## Band gaps across a set of crystals that contain oxygen

The table summarizes PW91 results from SIESTA for the band gaps of 11 crystals that contain oxygen. Before these calculations, all structures were relaxed with PBEsol. The mean atomic mass in the table requires no calculation, since it follows from the formula.

```
crystal    structure  mean atomic mass (u)  band gap (eV)
Ca4ZnO5         R-3m                 30.57            3.5
SrYCoO4         Cmcm                 42.78            0.0
ScBiO3          P4mm                 60.39            1.3
ScAlBi2O6       I4/m                 58.59            1.2
Al2O3            R3m                 20.39            4.3
SiGeO4          P2_1                 27.45            3.9
KScZr2O6        Amm2                 36.25            3.4
Mg4SiSnO8      F-43m                 26.57            3.2
MgNiO2          R-3m                 28.75            1.5
Ba2TaRuO6     P4/mmm                 65.27            0.0
Be3B2O6     P4_2/mnm                 13.15            7.5
```

- Looking down the table, the crystals with a larger band gap mostly show a lower mean atomic mass.
- Not every crystal follows this pattern. Compare Ca4ZnO5 and Mg4SiSnO8, whose band gap values are 3.5 eV and 3.2 eV, respectively. Although the band gap of Ca4ZnO5 is larger, its mean atomic mass (30.57 u) is higher than that of Mg4SiSnO8 (26.57 u).
- A similar case is ScBiO3 compared with SrYCoO4. Although the band gap of ScBiO3 is larger (1.3 eV versus 0.0 eV), its mean atomic mass is higher, at 60.39 u compared with 42.78 u.